Crystals of space group Fmmm: minimum optical phonon frequency and Young's modulus

The following table gathers 11 crystals of space group Fmmm, together with their minimum optical phonon frequency and Young's modulus as calculated at the PET-OMat-S level in UPET 0.3.1.

```
crystal      min. optical phonon at Γ (cm⁻¹)  Young's modulus (GPa)
W2MoSi6                                137.6                    379
TaW2Si6                                121.0                    356
Co7Ir                                  112.7                    236
CrFe2                                  142.7                    236
Co7Rh                                  120.3                    222
Co7Pd                                  113.6                    221
Ti2W5                                   46.1                    210
TiTa2Al9                                82.1                    204
MnFe3Co2Ni2                            -95.2                    160
MnAlIn                                  39.5                    128
Ba2CrCuF8                               55.8                     39
```

The minimum optical phonon frequency is highest for CrFe2, at 142.7 cm⁻¹, and lowest for MnFe3Co2Ni2, at -95.2 cm⁻¹. Crystals with a higher Young's modulus tend to have a higher minimum optical phonon frequency as well. You can see an exception in MnFe3Co2Ni2 and Ba2CrCuF8: MnFe3Co2Ni2 has the higher Young's modulus of the two, 160 GPa compared with 39 GPa, and still its minimum optical phonon frequency (-95.2 cm⁻¹) is lower than that of Ba2CrCuF8 (55.8 cm⁻¹). The phonon table follows the common convention of printing imaginary frequencies as negative numbers. A structure with one or more of them is not stable in the form that was calculated.